The following 13 crystals that contain lead were calculated with r2SCAN in the unnamed code, and the table reports their formation energy, mean nearest-neighbour distance and density of states near the Fermi level. The mean atomic mass column follows from the formula of each crystal and is included for reference.

| crystal | mean atomic mass (u) | formation energy (eV/atom) | mean nearest-neighbour distance (Å) | DOS within 0.2 eV of the Fermi level (states/eV per atom) |
|---|---|---|---|---|
| Ba3LaPb2 (Immm) | 160.88 | -0.6131 | 3.5391 | 0.844 |
| CuPbTe2 (P4/mmm) | 131.49 | 0.0158 | 2.9779 | 0.629 |
| YPb3 (Cu3Au type) | 177.63 | -0.3898 | 3.4369 | 0.558 |
| Pb3Sb (Pmmm) | 185.84 | 0.0413 | 3.4912 | 0.547 |
| LaNbAlPbO6 (F-43m) | 56.20 | -2.7967 | 2.0878 | 0.535 |
| Pd3GePb2 (R-3m) | 134.38 | -0.2519 | 2.7141 | 0.445 |
| NbPb2SbO6 (Pmm2) | 72.51 | -1.6411 | 2.0366 | 0.214 |
| RuPbBi2O6 (Pmm2) | 82.22 | -0.9622 | 2.0636 | 0.176 |
| PbSbO3 (cubic perovskite) | 75.39 | -1.2107 | 2.2602 | 0.143 |
| SrPbO3 (cubic perovskite) | 68.56 | -1.8096 | 2.2905 | 0.116 |
| GePb (wurtzite) | 139.91 | 0.2511 | 2.7407 | 0.099 |
| Ba2PbBiO6 (C2/m) | 78.68 | -1.9624 | 2.2854 | 0.093 |
| SiSn2Pb (P2_1/m) | 118.18 | 0.1832 | 2.6385 | 0.070 |

Crystals with a higher formation energy tend to have a higher mean atomic mass as well, although the trend is not without exceptions. A case that does not fit is the comparison of SiSn2Pb (formation energy 0.1832 eV/atom, mean atomic mass 118.18 u) with Ba3LaPb2 (formation energy -0.6131 eV/atom, mean atomic mass 160.88 u), where the higher formation energy is accompanied by a lower mean atomic mass. Likewise, CuPbTe2 has a higher formation energy than YPb3 (0.0158 eV/atom and -0.3898 eV/atom, respectively), but a lower mean atomic mass (131.49 u and 177.63 u). The formation energies range from -2.7967 eV/atom for LaNbAlPbO6 to 0.2511 eV/atom for GePb. The 6 crystals that contain oxygen have a mean formation energy of -1.7305 eV/atom, compared with -0.1091 eV/atom for the others.